Band gaps across crystals of space group P3m1 that contain sulfur

Using VASP 6.6.1 at the optB86b-vdW level, we have calculated the band gaps of 9 crystals of space group P3m1 that contain sulfur, and the table below sets them side by side. All crystal structures had first been relaxed with PBE+D3(BJ), and the calculations were then carried out on those structures. Only the mean atomic mass stands apart from the calculated values, because it is determined by the formula.

| crystal | band gap (eV) | mean atomic mass (u) |
|---|---|---|
| Ti5Te4Se5S | 0.00 | 78.4 |
| MoSnSe2S2 | 0.00 | 72.8 |
| Zr3Te5S | 0.00 | 104.9 |
| Re2SeS3 | 0.00 | 91.3 |
| In8Se7S | 0.21 | 94.0 |
| In4Se3S | 0.32 | 91.0 |
| LiScS2 | 0.69 | 29.0 |
| Ga4Se3S | 0.83 | 68.5 |
| Al4Se3S | 1.24 | 47.1 |

- We can see a general tendency here: where the band gap is larger, the mean atomic mass is mostly lower.
- In8Se7S is one case that doesn't fit. Its band gap of 0.21 eV is larger than the 0.00 eV of Ti5Te4Se5S. Its mean atomic mass of 94.0 u is higher than the 78.4 u of Ti5Te4Se5S.
- A further exception appears when we compare In4Se3S with MoSnSe2S2. Although In4Se3S has a larger band gap than MoSnSe2S2, 0.32 eV as opposed to 0.00 eV, its mean atomic mass is higher, at 91.0 u compared with 72.8 u.
- In the series Al4Se3S 1.24 eV, Ga4Se3S 0.83 eV, In4Se3S 0.32 eV, only one element changes, moving down a group of the periodic table, and the band gap falls at every step.